**On the formation energy, volume per atom, elastic constant C44 and transverse speed of sound of crystals that contain selenium**

The following table gives the calculated formation energy, volume per atom, elastic constant C44 and transverse speed of sound of 9 crystals that contain selenium. The calculations were carried out with MACE-MPA-0 in MACE.

```
crystal      structure  formation energy (eV/atom)  volume per atom (Å³)  C44 (GPa)  transverse speed of sound (km/s)
CaTiSeO2        P4/mmm                      -2.366                  16.0         26                              3.70
KLaHf2Se6       P4/mmm                      -1.370                  28.0         15                              1.99
Mg3Zn2CdSe6       P3m1                      -0.962                  26.5         15                              2.11
ZnSe          wurtzite                      -0.725                  23.8         22                              2.27
Cd7Se2S5           R3m                      -0.636                  27.4         12                              1.69
Zn3Hg2Se4S         R3m                      -0.497                  25.7         16                              1.77
Mn5CuSe6           R-3                      -0.374                  19.7         17                              1.84
GeSe         rock salt                      -0.220                  22.7         18                              2.45
Fe5CuSe6           R-3                      -0.090                  16.2         28                              2.06
```

The volume per atom and the elastic constant C44 are broadly related in the opposite sense, a larger volume per atom usually going with a lower elastic constant C44. Comparison of ZnSe with Mn5CuSe6 shows a departure from this pattern. The volume per atom of ZnSe is larger (23.8 Å³ compared with 19.7 Å³), whereas its elastic constant C44 is higher (22 GPa compared with 17 GPa). At one end of the range lies Fe5CuSe6, with an elastic constant C44 of 28 GPa, and at the other end lies Cd7Se2S5, with an elastic constant C44 of 12 GPa.